The table that follows reports the maximum gap near the Fermi level and maximum atomic spin moment of 12 point defects in crystals that contain iron, each calculated with r2SCAN in GPAW.

| crystal | crystal structure | defect | max. gap near the Fermi level (eV) | max. spin moment of an atom (μB) |
|---|---|---|---|---|
| TaFeSb | half-Heusler | Fe-on-Sb antisite, cell of 24 atoms | 0.202 | 3.1 |
| FeS2 | Pnnm | Fe vacancy, cell of 47 atoms | 0.580 | 0.6 |
| Na4FeO4 | P-1 | 12.5% Mg | 0.628 | 3.9 |
| Mg2FeH6 | Fm-3m | Fe vacancy, cell of 35 atoms | 0.672 | 0.1 |
| KFeSe2 | C2/c | Mn-doped, cell of 32 atoms | 0.686 | 3.4 |
| Fe3PO7 | R3m | P-on-Fe antisite, cell of 33 atoms | 0.825 | 4.1 |
| SrHfFe2O6 | R3 | Sr vacancy, cell of 39 atoms | 0.916 | 4.0 |
| Sr2FeH6 | Fm-3m | Fe vacancy, cell of 35 atoms | 1.157 | 0.7 |
| Fe2Se3O9 | P6_3/m | O interstitial, cell of 29 atoms | 1.214 | 4.1 |
| LaFe2BiO6 | R3 | Ni-doped, cell of 30 atoms | 1.320 | 3.9 |
| AlFeBi2O6 | R3 | Pb-doped, cell of 40 atoms | 1.509 | 4.1 |
| Rb2NaFeF6 | Fm-3m | Ba-doped, cell of 40 atoms | 2.687 | 4.1 |

Among these crystals, Ba-doped Rb2NaFeF6 has the largest maximum gap near the Fermi level at 2.687 eV, while the Fe-on-Sb antisite in TaFeSb has the smallest at 0.202 eV. In general, the maximum gap near the Fermi level is larger where the maximum atomic spin moment is larger, although the trend is not strict. The trend does not hold for the P-on-Fe antisite in Fe3PO7 and Ni-doped LaFe2BiO6. Although the maximum atomic spin moment of the P-on-Fe antisite in Fe3PO7, 4.1 μB, is larger than that of Ni-doped LaFe2BiO6, 3.9 μB, its maximum gap near the Fermi level is smaller, at 0.825 eV against 1.320 eV.